# Table: volume per atom and density for crystals of two elements

For 11 crystals of two elements, the volume per atom and density were computed with vdW-DF in VASP. The table shows them. Unlike the other columns, the mean atomic mass follows directly from the formula.

| crystal | structure | mean atomic mass (u) | volume per atom (Å³) | density (g/cm³) |
|---|---|---|---|---|
| HfC | rock salt | 95.3 | 12.91 | 12.25 |
| AlRu | CsCl type | 64.0 | 13.93 | 7.63 |
| HgSe | zinc blende | 139.8 | 32.83 | 7.07 |
| InAs | wurtzite | 94.9 | 31.18 | 5.05 |
| GaSb | zinc blende | 95.7 | 31.62 | 5.03 |
| GaAs | zinc blende | 72.3 | 24.96 | 4.81 |
| BeTe | zinc blende | 68.3 | 23.66 | 4.79 |
| BaS | rock salt | 84.7 | 34.83 | 4.04 |
| GaP | zinc blende | 50.3 | 21.70 | 3.85 |
| Mg3Sb2 | P-3m1 | 63.3 | 27.50 | 3.82 |
| ZnS | wurtzite | 48.7 | 21.23 | 3.81 |

The density ranges from 3.81 g/cm³ for ZnS to 12.25 g/cm³ for HfC. In most cases, the crystal with the higher mean atomic mass also has the higher density. Not every pair follows the tendency. GaSb has a higher mean atomic mass than AlRu (95.7 u against 64.0 u), yet its density of 5.03 g/cm³ is lower than the 7.63 g/cm³ of AlRu. GaSb is less dense than AlRu because its volume per atom is larger, 31.62 Å³ against 13.93 Å³. This holds although its atoms are heavier, as density is mean atomic mass over volume per atom. A further exception is HgSe compared with HfC. HgSe has the higher mean atomic mass (139.8 u versus 95.3 u), while its density of 7.07 g/cm³ is lower than that of HfC, which is 12.25 g/cm³. The heavier atoms of HgSe are outweighed by the room they take up: 32.83 Å³ per atom, against 12.91 Å³ for HfC. Because density is mean atomic mass divided by volume per atom, HgSe ends up the less dense crystal. The mean atomic mass of AlRu is 64.0 u, that of Mg3Sb2 63.3 u, almost equal. Their densities differ clearly, 7.63 g/cm³ against 3.82 g/cm³.